Table of band gaps for crystals of space group Amm2 that contain oxygen

For 6 crystals of space group Amm2 that contain oxygen we calculated the band gaps with AM05 in VASP, and the results are gathered in the table below. Before these calculations, all structures were relaxed with r2SCAN. Note on the columns: the mean atomic mass follows from the formula alone and does not depend on the calculations.

\begin{tabular}{lrr}
\hline
crystal & band gap (eV) & mean atomic mass (u) \\
\hline
Sr2NbBiO6 & 3.382 & 57 \\
Ca2NbBiO6 & 3.212 & 48 \\
Zr2TiPb3O9 & 2.632 & 66 \\
NbPb2BiO6 & 1.792 & 81 \\
Ba2NbBiO6 & 0.614 & 67 \\
ZrTi3N4O2 & 0.608 & 32 \\
\hline
\end{tabular}

In this table the mean atomic mass and the band gap show no clear relation to each other. The band gap ranges from 0.608 eV for ZrTi3N4O2 up to 3.382 eV for Sr2NbBiO6.

Measured band gaps are usually larger than those calculated with AM05. Not every crystal here is necessarily one that can be made. Calculations of this kind do not settle that question, and some entries exist only on paper.